**Crystals that contain germanium: volume per atom, density of states near the Fermi level and formation energy**

Calculated with PBEsol in GPAW, the volume per atom, density of states near the Fermi level and formation energy of 12 crystals that contain germanium are collected in the table below. The mean atomic mass is not a calculated result but follows from the formula.

| crystal | volume per atom (Å³) | DOS within 0.2 eV of the Fermi level (states/eV per atom) | formation energy (eV/atom) | mean atomic mass (u) |
|---|---|---|---|---|
| TiGe2 (Immm) | 15.683 | 0.548 | −0.37 | 64.38 |
| La2HgGeO6 (P4/mmm) | 13.591 | 0.321 | −1.95 | 64.70 |
| CoNi3Ge4 (Pm) | 13.021 | 0.333 | −0.37 | 65.69 |
| Nb2GeC (P6_3/mmc) | 14.019 | 0.397 | −0.65 | 67.61 |
| Cu6GeSn (Pmm2) | 13.133 | 0.256 | −0.03 | 71.58 |
| NiPd3Ge4 (Pm) | 15.183 | 0.283 | −0.47 | 83.56 |
| Nb3Ge4Sn (Pmm2) | 19.865 | 0.600 | 0.23 | 85.99 |
| TaSiGe2 (P3m1) | 22.431 | 0.778 | 0.63 | 88.57 |
| CuGe4Te3Se2 (Cm) | 22.686 | 0.374 | −0.12 | 89.48 |
| Cu2GeTe3 (Imm2) | 26.168 | 0.176 | −0.07 | 97.09 |
| ScGaGeTe4 (I-4m2) | 27.272 | 0.500 | −0.41 | 99.67 |
| Ta2Ge (CdI2 type) | 17.764 | 0.449 | 0.06 | 144.84 |

Of all entries, ScGaGeTe4 shows the largest volume per atom and CoNi3Ge4 the smallest, with 27.272 Å³ and 13.021 Å³ respectively. Where the mean atomic mass is higher, the volume per atom is usually larger too. The tendency does not hold for Cu6GeSn and TiGe2. Of the two, Cu6GeSn has the higher mean atomic mass (71.58 u against 64.38 u), while its volume per atom is smaller: 13.133 Å³ against 15.683 Å³. Averaged over the 3 crystals that contain tellurium, the volume per atom comes to 25.375 Å³. For the others the mean is 16.077 Å³. It remains open from calculations of this kind whether all these crystals can be made, since some exist only on paper.